## Table of minimum direct gap and effective hole mass for crystals that contain phosphorus

For 6 crystals that contain phosphorus, minimum direct gap and effective hole mass were computed using r2SCAN in VASP, and the results are collected below. Relaxation of the structures was done separately, with PBEsol, before the runs listed here.

| crystal | structure | minimum direct gap (eV) | hole mass (mₑ) |
|---|---|---|---|
| In2BP3 | I-4m2 | 0.54 | 0.197 |
| InPO4 | I4_1/amd | 3.94 | 4.691 |
| Ga2In4As3P3 | Cm | 0.66 | 0.122 |
| Al4GaP5 | R3m | 2.61 | 0.341 |
| InBPN | R3m | 0.30 | 0.247 |
| Al2BP3 | I-4m2 | 1.26 | 0.344 |

Sorting by effective hole mass puts the crystals roughly, but not strictly, in order of rising minimum direct gap. Not every pair fits. InBPN has 0.247 mₑ for the effective hole mass and Ga2In4As3P3 has 0.122 mₑ, but the minimum direct gap of InBPN (0.30 eV) is smaller than that of Ga2In4As3P3 (0.66 eV). At 4.691 mₑ, the effective hole mass of InPO4 is the largest in the set, while Ga2In4As3P3 sits at the bottom with 0.122 mₑ.